Values of shear modulus and transverse speed of sound across crystals that contain aluminium

For this entry we calculated the shear modulus and transverse speed of sound of 9 crystals that contain aluminium, using PET-OMAD-S as implemented in UPET 0.3.1. Keep in mind that the mean atomic mass is fixed by the formula and is not an output of the calculations.

| crystal | structure | shear modulus (GPa) | mean atomic mass (u) | transverse speed of sound (km/s) |
|---|---|---|---|---|
| TiAl3N4 | Pm-3m | 224.0 | 23.11 | 7.09 |
| AlRu2Ge | P4/mmm | 99.1 | 75.44 | 3.23 |
| YScAl2N4 | C2/m | 111.9 | 30.48 | 4.83 |
| AlIn5Sb4P2 | P3m1 | 20.5 | 95.84 | 1.98 |
| NaAlS2 | I-42d | 13.9 | 28.52 | 2.56 |
| AlMoN2 | R-3m | 226.7 | 37.74 | 5.70 |
| AlGaBi2 | P4/mmm | 10.5 | 128.67 | 1.10 |
| AlGaO3 | R3c | 120.8 | 28.94 | 4.82 |
| AlPO4 | I-4 | 22.2 | 20.33 | 3.23 |

There is a rough trend in the table: a higher shear modulus mostly comes with a higher transverse speed of sound. Take AlIn5Sb4P2 (shear modulus 20.5 GPa, transverse speed of sound 1.98 km/s) and NaAlS2 (shear modulus 13.9 GPa, transverse speed of sound 2.56 km/s). The first has the higher shear modulus, but its transverse speed of sound is lower, which goes against the trend. Averaged over the 3 crystals that contain nitrogen, the transverse speed of sound is 5.87 km/s, compared with 2.82 km/s for the remaining ones. The highest transverse speed of sound belongs to TiAl3N4, with 7.09 km/s, and the lowest transverse speed of sound to AlGaBi2, with 1.10 km/s.